**Calculated elastic constant C33, mean nearest-neighbour distance and density of crystals that contain manganese**

All values below come from PET-OMat-S calculations in UPET and give the elastic constant C33, mean nearest-neighbour distance and density of 13 crystals that contain manganese.

```
crystal        structure  C33 (GPa)  mean nearest-neighbour distance (Å)  density (g/cm³)
Mn2Fe              P-3m1     311.47                                2.503             8.23
MnNi5Pt6          P4/mmm     283.02                                2.631            15.86
MnCoNi3Pt3         P-4m2     252.68                                2.588            13.87
Mn3Ni3Sn2           P4mm     169.55                                2.644             8.68
Mn2CoCuSn2         P-6m2     161.28                                2.588             8.43
Mn2ZnNi           P4/mmm     143.68                                2.545             7.44
BaHfMn2O6             R3     132.69                                2.093             6.69
Mn2ZnCu           P4/mmm     102.78                                2.583             7.38
Mn2Cd4Se3S3         P3m1      81.07                                2.538             4.65
MnFePb4Te2Se4       P3m1      74.09                                2.929             7.59
MnHg3             P4/mmm      51.44                                3.120            12.69
MgMnAs2              R3m      44.31                                2.432             3.96
MnTl2CoCl6         P-3m1      39.17                                2.631             4.60
```

Across the table, elastic constants C33 and densities mostly rise together. Exceptions exist, among them Mn2ZnNi and MnHg3. The elastic constant C33 of Mn2ZnNi is higher (143.68 GPa versus 51.44 GPa), while its density is lower (7.44 g/cm³ versus 12.69 g/cm³). Splitting the table gives a mean elastic constant C33 of 212.23 GPa for the 4 crystals that contain nickel and 110.92 GPa for the rest. The highest elastic constant C33 belongs to Mn2Fe (311.47 GPa), the lowest to MnTl2CoCl6 (39.17 GPa).